Crystals of the CsCl type that contain indium: transverse speed of sound, lattice parameter a and elastic constant C12

Below are the transverse speed of sound, lattice parameter a and elastic constant C12 of 7 crystals of the CsCl type that contain indium. They come from PBEsol calculations in VASP. The mean atomic mass follows directly from the composition. It is not computed.

| crystal | transverse speed of sound (km/s) | mean atomic mass (u) | a (Å) | C12 (GPa) |
|---|---|---|---|---|
| CaIn | 2.21 | 77.4 | 3.7967 | 31.7 |
| InNi | 2.16 | 86.8 | 3.1010 | 123.5 |
| InCo | 2.36 | 86.9 | 3.0758 | 133.0 |
| InBr | 1.26 | 97.4 | 3.8768 | 21.7 |
| YIn | 1.92 | 101.9 | 3.7051 | 59.5 |
| InRu | 2.70 | 107.9 | 3.1884 | 153.1 |
| InPd | 1.76 | 110.6 | 3.2487 | 127.2 |

The transverse speed of sound is highest for InRu, at 2.70 km/s, and lowest for InBr, at 1.26 km/s. Crystals with a higher elastic constant C12 tend to have a higher transverse speed of sound. Compare InPd with CaIn. The elastic constant C12 of InPd is higher, at 127.2 GPa against 31.7 GPa. But its transverse speed of sound is lower, at 1.76 km/s against 2.21 km/s.